### Distance to the site's neighbours and change in volume per atom for a set of point defects in crystals that contain selenium

In this table, 13 point defects in crystals that contain selenium appear with their distance to the site's neighbours and change in volume per atom. None of the numbers were measured. All were calculated with MACE-MPA-0+D3(BJ) in MACE 0.3.16.

```json
[
  {"crystal": "Hg5Te3Se2", "crystal structure": "Imm2", "defect": "10% Al", "mean distance to neighbours (Å)": 2.54, "change in volume (%)": -1.010},
  {"crystal": "Ga3Te2Se", "crystal structure": "Cm", "defect": "12.5% As", "mean distance to neighbours (Å)": 2.46, "change in volume (%)": -1.406},
  {"crystal": "W3MoSe6S2", "crystal structure": "P3m1", "defect": "5.56% Sb", "mean distance to neighbours (Å)": 2.75, "change in volume (%)": 0.110},
  {"crystal": "GaIn3TeSe3", "crystal structure": "P3m1", "defect": "16.7% As", "mean distance to neighbours (Å)": 2.63, "change in volume (%)": -1.004},
  {"crystal": "Zn3CdTeSe3", "crystal structure": "Pmm2", "defect": "S-doped, cell of 32 atoms", "mean distance to neighbours (Å)": 2.46, "change in volume (%)": -0.868},
  {"crystal": "WMoSeS3", "crystal structure": "P3m1", "defect": "4.17% P", "mean distance to neighbours (Å)": 2.40, "change in volume (%)": -0.296},
  {"crystal": "Ga4SeS3", "crystal structure": "P3m1", "defect": "I-doped, cell of 32 atoms", "mean distance to neighbours (Å)": 2.72, "change in volume (%)": 0.420},
  {"crystal": "In4Te2SeS", "crystal structure": "P3m1", "defect": "12.5% Bi, −3% biaxial strain in the (0001) plane", "mean distance to neighbours (Å)": 2.88, "change in volume (%)": 0.194},
  {"crystal": "Zn8SeS7", "crystal structure": "P3m1", "defect": "4.76% Cl", "mean distance to neighbours (Å)": 2.56, "change in volume (%)": 0.406},
  {"crystal": "ZrHf3Se3S5", "crystal structure": "Pm", "defect": "I-doped, cell of 24 atoms", "mean distance to neighbours (Å)": 2.95, "change in volume (%)": 3.096},
  {"crystal": "MgZnSe2", "crystal structure": "R3m", "defect": "25% P", "mean distance to neighbours (Å)": 2.45, "change in volume (%)": -1.930},
  {"crystal": "WMoSe4", "crystal structure": "C2/m", "defect": "Sb-doped, cell of 24 atoms", "mean distance to neighbours (Å)": 2.70, "change in volume (%)": 2.178},
  {"crystal": "Hf2TiSe3S3", "crystal structure": "P3m1", "defect": "8.33% As", "mean distance to neighbours (Å)": 2.52, "change in volume (%)": 0.362}
]
```

- The largest change in volume per atom in the table belongs to I-doped ZrHf3Se3S5, at 3.096 %, and the smallest to MgZnSe2 with 25% P, at -1.930 %.
- As a tendency, change in volume per atom and distance to the site's neighbours rise together. Entries with a larger change in volume per atom generally show a larger distance to the site's neighbours.
- Not every pair follows this. WMoSeS3 with 4.17% P has a larger change in volume per atom than Hg5Te3Se2 with 10% Al, -0.296 % against -1.010 %, yet its distance to the site's neighbours is smaller: 2.40 Å against 2.54 Å.